**Formation energy, density and Poisson's ratio of crystals that contain niobium**

The formation energy, density and Poisson's ratio listed here for 6 crystals that contain niobium are calculated values (MACE-MPA-0, MACE 0.3.16).

```
crystal	formation energy (eV/atom)	density (g/cm³)	Poisson's ratio
Nb2Cd2O7 (Fd-3m)	-2.19	5.87	0.293
YNbN2 (P3m1)	-1.29	7.01	0.268
TaNbCu2O6 (R-3)	-2.05	7.19	0.353
TaNbCo4 (F-43m)	-0.19	11.05	0.355
Nb3Pt (Pm-3n)	-0.43	11.23	0.304
Ta5NbSb2 (P-4m2)	-0.13	13.89	0.356
```

Of all entries, Ta5NbSb2 reaches the highest Poisson's ratio, 0.356, while YNbN2 has the lowest Poisson's ratio, 0.268. On the whole, the density is higher for crystals whose Poisson's ratio is higher. An exception: Nb2Cd2O7 has a higher Poisson's ratio than YNbN2 (0.293 against 0.268), yet its density is lower (5.87 g/cm³ against 7.01 g/cm³).